## Computed band gaps of selected crystals that contain aluminium

Calculations with HSEsol in the unnamed plane-wave code supplied the band gaps shown below for 10 crystals that contain aluminium. Structural relaxation had been carried out earlier with PBEsol. Unlike the other columns, the mean atomic mass comes from the formula rather than from the calculations.

\begin{tabular}{lrrr}
\hline
crystal & structure & band gap (eV) & mean atomic mass (u) \\
\hline
AlGa2Sb3 & P3m1 & 0.84 & 88.62 \\
Al2InSb2As & Cm & 1.24 & 81.20 \\
AlSb4As3P2 & I-4m2 & 0.00 & 80.07 \\
TaAlFe2 & Heusler & 1.74 & 79.91 \\
Al3Sb2As & P3m1 & 0.90 & 66.56 \\
YAlBi2O6 & P4/mmm & 0.69 & 62.98 \\
InAlN2 & R-3m & 3.10 & 42.45 \\
Sc3AlN4 & C2/m & 1.25 & 27.23 \\
ScAlO3 & R-3c & 5.73 & 23.99 \\
AlB2N3 & P3m1 & 4.18 & 15.10 \\
\hline
\end{tabular}

The band gap is largest for ScAlO3 and smallest for AlSb4As3P2, the two values being 5.73 eV and 0.00 eV. Crystals with a larger band gap tend to have a lower mean atomic mass, although the relation is not strict. The tendency does not hold for Al2InSb2As and YAlBi2O6. With a band gap of 1.24 eV, Al2InSb2As exceeds YAlBi2O6 (0.69 eV), while its mean atomic mass of 81.20 u is higher than the 62.98 u of YAlBi2O6. Averaged over the 4 crystals that contain antimony, the band gap is 0.74 eV. The remaining crystals average 2.78 eV.